### Crystals of space group C2/c that contain oxygen: minimum direct gaps

Using VASP and HSE06, I worked out the minimum direct gaps of 8 crystals of space group C2/c that contain oxygen. The results are gathered in the table. The mean atomic mass is not a result of the calculations. I read it off the formula.

| crystal | minimum direct gap (eV) | mean atomic mass (u) |
|---|---|---|
| CaGe2O5 | 4.7 | 33.2 |
| CaSi2O5 | 7.2 | 22.0 |
| LaNbO4 | 5.5 | 49.3 |
| LiInSi2O6 | 5.8 | 27.4 |
| CaPb2O5 | 1.7 | 66.8 |
| BiO2 | 2.6 | 80.3 |
| Ta2O5 | 4.9 | 63.1 |
| YTaO4 | 5.9 | 55.6 |

Crystals with a larger minimum direct gap mostly turn out to have a lower mean atomic mass. The tendency does not hold for YTaO4 compared with CaGe2O5. Although the minimum direct gap of YTaO4 is larger (5.9 eV against 4.7 eV), its mean atomic mass, 55.6 u, is higher than the 33.2 u of CaGe2O5. I find LiInSi2O6 and YTaO4 close in minimum direct gap (5.8 eV and 5.9 eV) but well apart in mean atomic mass (27.4 u and 55.6 u). The minimum direct gaps range from 1.7 eV for CaPb2O5 up to 7.2 eV for CaSi2O5.